# Films with (11-20) faces: electron affinity, ionisation energy and surface energy

SIESTA calculations with PBE provided the electron affinity, ionisation energy and surface energy of the 15 films with (11-20) faces in the table.

```
crystal,crystal structure,film,electron affinity (eV),ionisation energy (eV),surface energy (J/m²)
GaAl3N4(11-20),R-3m,7.3 Å,4.28,4.51,2.90
BN(11-20),wurtzite,5.1 Å,2.68,6.58,2.43
AlN(11-20),wurtzite,9.3 Å,2.84,5.85,2.41
TaSiC2(11-20),P6_3mc,6.4 Å,3.91,4.05,1.93
TiAlO3(11-20),R-3,9.9 Å,3.58,3.68,1.49
ZrSiC2(11-20),R3m,8.3 Å,2.68,3.40,1.38
YInP2(11-20),R-3m,8.0 Å,3.73,4.05,0.83
Al4Sb2AsP(11-20),R3m,6.3 Å,4.82,4.92,0.63
Al3GaSb4(11-20),R3m,6.6 Å,4.61,4.69,0.58
NaBiTe2(11-20),R-3m,6.8 Å,3.95,4.30,0.50
CdPb3S4(11-20),R-3m,6.2 Å,4.24,4.68,0.49
PdTeSe(11-20),P3m1,4.0 Å,4.12,4.54,0.44
Ga2SbP(11-20),P3m1,4.1 Å,3.62,5.21,0.34
Zn3Cd2Te2S3(11-20),R3m,6.3 Å,3.56,5.47,0.24
Sn5Se3S2(11-20),R-3m,4.2 Å,3.46,4.78,0.16
```

Of the crystals listed, BN(11-20) has the highest ionisation energy (6.58 eV) and ZrSiC2(11-20) the lowest (3.40 eV). No clear relation between the ionisation energy and the surface energy is apparent in the table.